**Computed density and shear modulus of crystals of four elements**

Below are the density and shear modulus of 17 crystals of four elements. All values were calculated with MACE-MPA-0+D3(BJ) using MACE.

```
crystal      structure  density (g/cm³)  shear modulus (GPa)
In2CdSeS3           P1             4.67                   18
CaHfAl2O6       P4/mmm             6.27                  125
HfTiSn2O8         Imm2             6.83                   90
In4SbAs2P         P3m1             5.38                   20
CdAgPO4           Cmcm             5.88                   30
Mg2ZnBe2O5        Imm2             3.65                   62
KNaTa2O6            R3             6.10                   40
Rb2LiFeF6        P-3m1             3.51                   11
ScZnInO4           R3m             5.35                   49
Na2ZnSiO4       C222_1             3.29                   20
Si2Ge3SnN8          Pm             4.85                   65
Y2AsPO8          I-4m2             4.45                   57
AlIn7As2P6          Pm             4.70                   27
AlGa5Sb4As2         C2             5.27                   28
Ba4Zr3HfO12      Im-3m             6.59                   92
ZrHfGe2O8        I-4m2             6.33                   79
Mg2ZnTe2S         P3m1             3.89                   11
```

Shear modulus averages 96 GPa among the 4 crystals that contain hafnium and 34 GPa among the others. As a rule, a higher shear modulus goes with a higher density in this table, though not in every case. Against the tendency, Mg2ZnBe2O5 has a higher shear modulus than In4SbAs2P (62 GPa against 20 GPa) and still a density that is lower, 3.65 g/cm³ against 5.38 g/cm³.